For 18 crystals that contain silicon, we report the longitudinal speed of sound, maximum zone-centre phonon frequency without LO shift and density as obtained from calculations with PET-OMat-S, run in UPET.

| crystal | structure | longitudinal speed of sound (km/s) | max. phonon at Γ, no LO shift (cm⁻¹) | density (g/cm³) |
|---|---|---|---|---|
| Si8Ge3C5 | Cm | 8.027 | 781.4 | 3.755 |
| Si5PbC6 | P3m1 | 8.414 | 918.3 | 4.971 |
| Ni2Ru2SiGe3 | Pm | 5.320 | 369.4 | 8.405 |
| NbNiSi | half-Heusler | 6.282 | 296.2 | 6.534 |
| TiSiC2 | P-4m2 | 8.293 | 731.6 | 3.470 |
| NbV2WSi8 | Pmmm | 7.497 | 411.0 | 6.146 |
| CoIr2Si6 | P-3m1 | 5.492 | 360.3 | 7.672 |
| NaScNi4Si2 | P-6m2 | 4.971 | 374.6 | 4.863 |
| Ti2WSiC4 | P3m1 | 6.662 | 772.1 | 5.889 |
| PtIrSi2 | Pmn2_1 | 5.168 | 445.4 | 12.365 |
| Ti8Si7Ge | Pmmm | 6.525 | 380.4 | 4.542 |
| Pd2SiGe | Pmc2_1 | 4.850 | 326.4 | 8.202 |
| TiNbSiC | R3m | 6.457 | 632.1 | 5.471 |
| LaMnRuSi2 | I-4m2 | 5.594 | 357.2 | 6.611 |
| ZrWSi | P3m1 | 4.700 | 412.6 | 9.149 |
| Ni7IrSi8 | Cm | 6.179 | 430.3 | 6.896 |
| NbSiP | P4/nmm | 7.608 | 439.7 | 5.484 |
| Ta2W2Si7Ge | Imm2 | 6.258 | 377.9 | 9.589 |

As a rule, though not without exceptions, the crystals whose longitudinal speed of sound is higher are those whose density is lower. Set against NaScNi4Si2, NbNiSi breaks the pattern: with 6.282 km/s its longitudinal speed of sound is higher than the 4.971 km/s of NaScNi4Si2, but with 6.534 g/cm³ its density is higher than the 4.863 g/cm³ of NaScNi4Si2. The density is highest for PtIrSi2, with 12.365 g/cm³, and lowest for TiSiC2, with 3.470 g/cm³.